Here are 6 films with (001) faces. We calculated their density of states near the Fermi level and surface energy with PBE, using Quantum ESPRESSO.

| crystal | crystal structure | film | DOS within 0.2 eV of the Fermi level (states/eV per atom) | surface energy (J/m²) |
|---|---|---|---|---|
| PdSi(001) | Pnma | 12.4 Å | 0.475 | 1.53 |
| Hf2TaC3(001) | I4/mmm | 6.9 Å | 0.248 | 1.69 |
| Zr2Hf3(001) | C2/m | 7.2 Å | 1.445 | 1.71 |
| Ti3Al2Ga(001) | P2/m | 13.9 Å | 1.089 | 1.73 |
| NiSi(001) | Pnma | 8.5 Å | 0.530 | 1.91 |
| TiCu(001) | P4/nmm | 5.9 Å | 2.341 | 2.68 |

For the surface energy, the two ends are TiCu(001) at 2.68 J/m² and PdSi(001) at 1.53 J/m². Now compare the surface energy with the density of states near the Fermi level. A higher surface energy mostly comes with a higher density of states near the Fermi level. Here's an exception. The surface energy of NiSi(001), 1.91 J/m², is higher than the 1.71 J/m² of Zr2Hf3(001). Even so, the density of states near the Fermi level of NiSi(001) is lower: 0.530 states/eV per atom, where Zr2Hf3(001) has 1.445 states/eV per atom. Hf2TaC3(001) and Zr2Hf3(001) have nearly equal surface energies, 1.69 J/m² and 1.71 J/m². Their densities of states near the Fermi level differ clearly, 0.248 states/eV per atom and 1.445 states/eV per atom.